Point defects in crystals that contain strontium: outward shift of the neighbours, defect formation energy and maximum shift of a host atom

For 13 point defects in crystals that contain strontium, the table gives the outward shift of the neighbours, defect formation energy and maximum shift of a host atom as calculated with r2SCAN in the unnamed code.

\begin{tabular}{lrrrrr}
\hline
crystal & crystal structure & defect & mean outward shift of neighbours (Å) & defect formation energy (eV) & max. shift of a host atom (Å) \\
\hline
BaSrTi2O6 & R3m & O vacancy (5-fold site), cell of 39 atoms & 0.087 & 5.8 & 0.173 \\
SrSO3 & P2\_1/m & O vacancy (site 1 of 2), cell of 29 atoms & -0.179 & 3.7 & 0.181 \\
SrZrNi4P4 & C2/m & Ni-on-P antisite (site 1 of 2), cell of 30 atoms & 0.090 & 1.6 & 0.161 \\
SrCaIr3O8 & R3m & Ca-on-Ir antisite, cell of 26 atoms & 0.239 & -4.3 & 0.274 \\
SrSnS3 & Pnma & Sn-on-S antisite (next to 1 Sn), cell of 40 atoms & -0.179 & 3.9 & 0.409 \\
Sr3As2O8 & R-3m & O vacancy (2-fold site), cell of 51 atoms & -0.262 & 3.0 & 0.262 \\
Sr4AlMoO8 & Cmmm & Sr vacancy (site 1 of 2), cell of 27 atoms & 0.094 & 4.5 & 0.194 \\
Ba2SrTi3O9 & Pm & Ti-on-Ba antisite (site 2 of 2), cell of 30 atoms & -0.032 & 3.1 & 0.396 \\
BaSrTa2O6 & P4/mmm & O vacancy (site 2 of 3), cell of 29 atoms & -0.112 & 6.7 & 0.112 \\
Sr2AlGa3Au4 & P-4m2 & Ga-on-Au antisite (site 1 of 3), cell of 30 atoms & -0.003 & 0.2 & 0.101 \\
SrTiO3 & I4/mcm & Sr vacancy, cell of 39 atoms & 0.075 & 9.6 & 0.190 \\
SrCa2F6 & I4/mmm & Sr vacancy, cell of 35 atoms & 0.091 & 15.0 & 0.108 \\
BaSrHf2O6 & Cmmm & Hf vacancy, cell of 29 atoms & 0.113 & 17.7 & 0.495 \\
\hline
\end{tabular}

The defect formation energy ranges from -4.3 eV for the Ca-on-Ir antisite in SrCaIr3O8 to 17.7 eV for the Hf vacancy in BaSrHf2O6. The outward shift of the neighbours and the defect formation energy show no clear relation in this table. The Ni-on-P antisite in SrZrNi4P4 and the Sr vacancy in SrCa2F6 have nearly the same outward shift of the neighbours (0.090 Å and 0.091 Å), but their defect formation energy differs clearly (1.6 eV against 15.0 eV).

The energies given here are for neutral defects, with the pure elements as the source and sink of atoms.